The table below lists the gap between filled and empty levels, maximum shift of a host atom and outward shift of the neighbours of 8 sulfur vacancies in crystals that contain sulfur, all calculated with GFN1-xTB in tblite.

```
crystal    crystal structure                                                                                 defect  gap between filled and empty levels (eV)  max. shift of a host atom (Å)  mean outward shift of neighbours (Å)
WMo3Se5S3               P3m1                                              S vacancy (site 3 of 3), cell of 35 atoms                                     0.518                           0.19                                -0.154
WMoSe2S2                P3m1                                             S vacancy (next to 3 Mo), cell of 23 atoms                                     0.450                           0.16                                -0.100
W3MoS8                 P-6m2                                              S vacancy (site 2 of 4), cell of 47 atoms                                     0.203                           0.07                                -0.059
W5Se4S6                   Cm                                              S vacancy (site 5 of 6), cell of 29 atoms                                     0.823                           0.14                                -0.069
W2Se3S                  P3m1                                                            S vacancy, cell of 23 atoms                                     0.137                           0.07                                -0.058
W4SeS7                     –                                       S vacancy (site 2 of 3), sheet, cell of 35 atoms                                     1.409                           0.16                                -0.061
W2MoSe2S4                  –                                       S vacancy (site 2 of 4), sheet, cell of 26 atoms                                     1.122                           0.14                                -0.074
WMoS4                  P-6m2  S vacancy (next to 3 Mo), +2.25% biaxial strain in the (0001) plane, cell of 23 atoms                                     0.289                           0.14                                -0.089
```

Crystals with a larger maximum shift of a host atom tend, on the whole, to have a smaller outward shift of the neighbours. This does not hold for every pair. Although the maximum shift of a host atom of the S vacancy in W4SeS7 (0.16 Å) is larger than that of the S vacancy in WMoS4 (0.14 Å), the outward shift of the neighbours of the S vacancy in W4SeS7 is larger: -0.061 Å against -0.089 Å. Averaged over the 5 crystals that contain molybdenum, the outward shift of the neighbours comes to -0.095 Å, compared with -0.063 Å for the rest.